For each of 13 sheets that contain germanium, the table lists the energy above the bulk and layer spacing. These are computed values, obtained with rVV10 as implemented in the unnamed plane-wave code.

```
crystal          form  energy above the bulk (J/m²)  layer spacing (Å)
GeS          4 layers                         0.520               5.39
GeSnS2       2 layers                         0.586               5.55
Cr2SiGeSe6   2 layers                         0.392               6.52
GeSnI2Br2    3 layers                         0.267               6.65
Cr2SiGeTe6   2 layers                         0.383               6.93
GeBiTe3      3 layers                         0.384               7.19
GeBi2Te2S2   2 layers                         0.430              13.58
GaGeSbTe4    2 layers                         0.527              13.90
GeSb2Te3Se   2 layers                         0.591              13.91
Ge2Sb4Te7Se  2 layers                         0.468              14.05
InGe2SbS5    2 layers                         0.403              15.46
ScGe2SbS5    2 layers                         0.502              15.53
Sc2Ge2Se5    2 layers                         0.349              16.08
```

No crystal in the table exceeds the layer spacing of Sc2Ge2Se5, which is 16.08 Å, and none falls below that of GeS, which is 5.39 Å. For this set of crystals, the energy above the bulk and the layer spacing appear to vary independently of each other. Although GeSnS2 and GeSb2Te3Se agree closely in energy above the bulk (0.586 J/m², 0.591 J/m²), they differ clearly in layer spacing (5.55 Å, 13.91 Å).